## Debye temperature, volume per atom, longitudinal speed of sound and bulk modulus for crystals that contain carbon

The table below lists the Debye temperature, volume per atom, longitudinal speed of sound and bulk modulus of 10 crystals that contain carbon, calculated at the MACE-MPA-0 level with MACE 0.3.16.

```
crystal        structure  elastic Debye temperature (K)  volume per atom (Å³)  longitudinal speed of sound (km/s)  bulk modulus (GPa)
Mn6AlGaC2          Fm-3m                         560.94                11.437                                6.67                 164
Ti7TaC4              R3m                         449.15                13.344                                6.29                 152
Hf5Al2C3            R-3m                         424.60                15.804                                5.45                 163
TiNb2SiC4           P3m1                         432.50                12.968                                6.59                 154
Ta2VSiC2            I4mm                         444.99                13.123                                6.11                 236
HfTiTa4Nb4C10       P2/m                         640.94                11.306                                7.55                 336
VWC2                 R3m                         275.38                11.756                                5.10                 196
Ta4Nb2C2N             P1                         393.90                13.897                                5.68                 272
ScAl2CNO            R-3m                         860.31                11.269                                9.94                 184
NbMo3C2N2           P3m1                         639.81                10.500                                8.23                 378
```

Broadly, longitudinal speed of sound and volume per atom move in opposite directions: where the longitudinal speed of sound is higher, the volume per atom is usually smaller. Compare Ti7TaC4 with VWC2: longitudinal speed of sound 6.29 km/s against 5.10 km/s, volume per atom 13.344 Å³ against 11.756 Å³. Here the higher longitudinal speed of sound comes with a larger volume per atom, contrary to the tendency. The largest volume per atom belongs to Hf5Al2C3 (15.804 Å³) and the smallest to NbMo3C2N2 (10.500 Å³).